**Results for crystals of space group P4mm that contain rhodium: formation energy and net spin moment per atom**

Calculations with PBE in VASP 6.6.1 gave the formation energy and net spin moment per atom of 9 crystals of space group P4mm that contain rhodium, which are listed in the table. Calculations of this kind left open whether all these crystals can be made. Several of them are known only as computed structures.

```
crystal       formation energy (eV/atom)  net moment per atom (μB)
Sr8Co3Rh2                          0.310                      0.00
Ni2Cu19Pd6Rh                      -0.062                      0.05
FePdRh2                            0.008                      0.71
Ni7Cu19Rh2                         0.029                      0.09
NiPd6Rh21                          0.084                      0.07
Al3CoPtRh                         -0.856                      0.13
Ga2Fe3Co3Rh2                      -0.230                      1.41
Ca8Mn3Rh2                          0.255                      0.00
Fe5CoPd3Rh                        -0.032                      1.79
```

Of all entries, Sr8Co3Rh2 gave the highest formation energy (0.310 eV/atom) and Al3CoPtRh the lowest (-0.856 eV/atom). Crystals with a larger net spin moment per atom mostly had a lower formation energy. Against this, Fe5CoPd3Rh had a larger net spin moment per atom than Al3CoPtRh (1.79 μB and 0.13 μB), while its formation energy was higher (-0.032 eV/atom and -0.856 eV/atom). A further departure was recorded for FePdRh2 relative to Ni2Cu19Pd6Rh. Its net spin moment per atom was larger (0.71 μB against 0.05 μB), and its formation energy was nevertheless higher (0.008 eV/atom against -0.062 eV/atom).